**Computed volume per atom, formation energy and maximum atomic spin moment for crystals that contain lanthanum**

Calculations with PBE+U in VASP 6.6.1 yield the volume per atom, formation energy and maximum atomic spin moment of the 9 crystals that contain lanthanum in the table. The mean atomic mass comes from the formula, not from the calculations.

```
crystal       structure  volume per atom (Å³)  formation energy (eV/atom)  max. spin moment of an atom (μB)  mean atomic mass (u)
LaEuB12          P4/mmm                 10.33                      -0.514                               6.7                 30.04
La4MnFe3O12         P-1                 12.53                      -2.898                               4.2                 48.51
LaYFe2O6         Pmc2_1                 12.04                      -2.872                               4.2                 43.55
Li2La2Mn3O10     I4/mmm                 11.17                      -2.543                               3.1                 36.26
La4CrAgO8          Cmmm                 15.02                      -2.986                               2.9                 60.25
La2VCrO6         P2_1/c                 12.44                      -3.240                               2.9                 47.68
Sr2LaCr3O8       P4/mmm                 13.24                      -2.798                               2.8                 42.72
LiLaCr2O6        Pmc2_1                 11.05                      -2.523                               2.2                 34.58
NaLaCrO4         P4/nmm                 13.09                      -2.682                               2.1                 39.70
```

The formation energy of LaEuB12, -0.514 eV/atom, is the highest in the table, and that of La2VCrO6, -3.240 eV/atom, is the lowest. On the whole, the formation energy falls as the mean atomic mass rises, though not in every case. The tendency does not hold for La4MnFe3O12 and La2VCrO6: the mean atomic mass of La4MnFe3O12 is higher (48.51 u against 47.68 u), but its formation energy, -2.898 eV/atom, is higher than that of La2VCrO6, -3.240 eV/atom.